## The minimum direct gaps of crystals of three elements

For 9 crystals of three elements, the minimum direct gaps were calculated with HSE06, using VASP. The results are collected in the table that follows. Before these calculations, the structures were relaxed with a different method, r2SCAN. The column for mean atomic mass stands apart from the others, since it is obtained from the formula alone.

```
crystal          minimum direct gap (eV)  mean atomic mass (u)
Pb4Se3S (P-6m2)                    1.721                137.22
AlGa4Sb5 (Imm2)                    1.033                 91.47
CuGe2As3 (Cc)                      0.161                 72.26
ZnCd3S4 (I-42m)                    2.346                 66.36
HfSn3O8 (Cmmm)                     3.730                 55.22
Ta2MoO8 (Cmm2)                     2.778                 53.26
HfTiO4 (Pc)                        5.081                 48.39
KNbO3 (R-3)                        5.597                 36.00
Mg2PN3 (Cmc2_1)                    5.868                 20.27
```

The spread in minimum direct gap is bounded by CuGe2As3, at 0.161 eV, and Mg2PN3, at 5.868 eV. Where the minimum direct gap is larger, the mean atomic mass is generally lower.

The trend fails for Pb4Se3S against CuGe2As3: Pb4Se3S leads in minimum direct gap (1.721 eV against 0.161 eV), but its mean atomic mass is higher (137.22 u against 72.26 u). A mean minimum direct gap of 4.296 eV is found for the 4 entries that contain oxygen, compared with 2.226 eV for the rest.